**Table of minimum optical phonon frequency, maximum zone-centre phonon frequency without LO shift and mean nearest-neighbour distance for crystals that contain carbon**

None of the numbers below were measured. The minimum optical phonon frequency, maximum zone-centre phonon frequency without LO shift and mean nearest-neighbour distance of these 16 crystals that contain carbon were calculated with PET-OMat-S in UPET.

```
crystal,structure,min. optical phonon at Γ (cm⁻¹),"max. phonon at Γ, no LO shift (cm⁻¹)",mean nearest-neighbour distance (Å)
TiAlC2,P4/mmm,227,626.1,2.147
TiNb5C5,Cm,171,663.1,2.142
TiZnCO,R3m,135,741.7,1.938
SiSnC,C2/m,124,946.1,1.913
Hf3CN,R-3,108,597.3,2.253
SrNb2C2,P2/m,103,793.3,2.240
W2C,Pbcn,102,709.6,2.118
Hf2NbCN2,P3m1,93,628.2,2.233
Ti2Si3C5,R3m,88,810.8,1.936
Ta4CN,P312,79,658.2,2.174
TaNb3Mo2C3,P3m1,51,630.1,2.165
ThZn4C4,I4/m,47,531.5,2.139
Si5Ge3PbC3,Pm,37,801.4,2.090
Ge2Sn3C9,R3m,32,1201.3,1.822
Ni4BC,I422,-182,486.8,2.108
KMnCO3F,P-6m2,-236,1448.8,1.737
```

Hf3CN has the largest mean nearest-neighbour distance in the table, at 2.253 Å, and KMnCO3F the smallest, at 1.737 Å. There is a clear tendency here for a higher maximum zone-centre phonon frequency without LO shift to come with a smaller mean nearest-neighbour distance. Not every crystal fits. SrNb2C2 has a maximum zone-centre phonon frequency without LO shift of 793.3 cm⁻¹ and Ni4BC one of 486.8 cm⁻¹, so the maximum zone-centre phonon frequency without LO shift of SrNb2C2 is higher. Yet the mean nearest-neighbour distance of SrNb2C2 is larger: 2.240 Å against 2.108 Å. Imaginary phonon frequencies are written as negative values in the table below. Any such value is a sign that the structure cannot stay stable in this form.